Band gap and elastic constant C11 for a set of crystals that contain oxygen

Below are 14 crystals that contain oxygen with their band gap and elastic constant C11, as calculated using the unnamed code with PBE.

```
crystal,structure,band gap (eV),C11 (GPa)
YCd4BiO4,P4/mmm,0.000,98.29
ZnPd3O4,Pm-3n,0.000,258.86
Ba2NbBiO6,P4/mmm,0.000,227.44
MgCd3O4,P3m1,0.210,121.47
Sr2NbAlO6,P4/mmm,0.574,325.49
GeO2,P4_2/mnm,1.227,257.80
TaNbAg2O6,P4/m,1.364,246.21
TiO2,rutile,1.860,258.23
Zr2GeSnO8,I-42m,2.289,353.13
Sc2AlBiO6,R3,2.593,274.86
YGaO3,R32,3.021,267.81
GeO2,P3_121,3.220,58.97
TiO2,P3_221,3.369,96.68
ZrHfSi2O8,I-4m2,4.676,382.97
```

At the top of the elastic constant C11 range sits ZrHfSi2O8 with 382.97 GPa. At the bottom is GeO2 (P3_121) with 58.97 GPa. Sorting by elastic constant C11 does not bring the band gaps into any recognisable pattern. With an elastic constant C11 of 98.29 GPa for YCd4BiO4 and 96.68 GPa for TiO2 (P3_221), the two are close in elastic constant C11. Their band gaps, 0.000 eV and 3.369 eV, are not.